This table gives density and mean nearest-neighbour distance for 13 crystals of space group R-3m that contain antimony, all values calculated with r2SCAN in VASP.

```json
[
  {"crystal": "GaSb", "density (g/cm³)": 5.46, "mean nearest-neighbour distance (Å)": 2.567},
  {"crystal": "NaSbF4", "density (g/cm³)": 4.35, "mean nearest-neighbour distance (Å)": 2.275},
  {"crystal": "B6Sb", "density (g/cm³)": 4.28, "mean nearest-neighbour distance (Å)": 1.815},
  {"crystal": "K4CdSb2", "density (g/cm³)": 2.70, "mean nearest-neighbour distance (Å)": 3.189},
  {"crystal": "BaNa6Sb", "density (g/cm³)": 2.21, "mean nearest-neighbour distance (Å)": 3.341},
  {"crystal": "NaSbTe2", "density (g/cm³)": 5.24, "mean nearest-neighbour distance (Å)": 3.127},
  {"crystal": "Mg2SbBr", "density (g/cm³)": 3.89, "mean nearest-neighbour distance (Å)": 2.909},
  {"crystal": "AgSbTe2", "density (g/cm³)": 7.11, "mean nearest-neighbour distance (Å)": 3.027},
  {"crystal": "GeSb2S4", "density (g/cm³)": 4.50, "mean nearest-neighbour distance (Å)": 2.525},
  {"crystal": "Zr2AlRh4Sb", "density (g/cm³)": 9.32, "mean nearest-neighbour distance (Å)": 2.649},
  {"crystal": "Cd2SbBr", "density (g/cm³)": 6.27, "mean nearest-neighbour distance (Å)": 2.982},
  {"crystal": "BiSb3", "density (g/cm³)": 7.20, "mean nearest-neighbour distance (Å)": 2.937},
  {"crystal": "Sb2Se3", "density (g/cm³)": 6.26, "mean nearest-neighbour distance (Å)": 2.858}
]
```

Zr2AlRh4Sb has the highest density in the table, at 9.32 g/cm³, and BaNa6Sb the lowest, at 2.21 g/cm³. Density and mean nearest-neighbour distance are not clearly related in these crystals. The density averages 3.93 g/cm³ among the 3 crystals that contain sodium and 5.70 g/cm³ among the rest.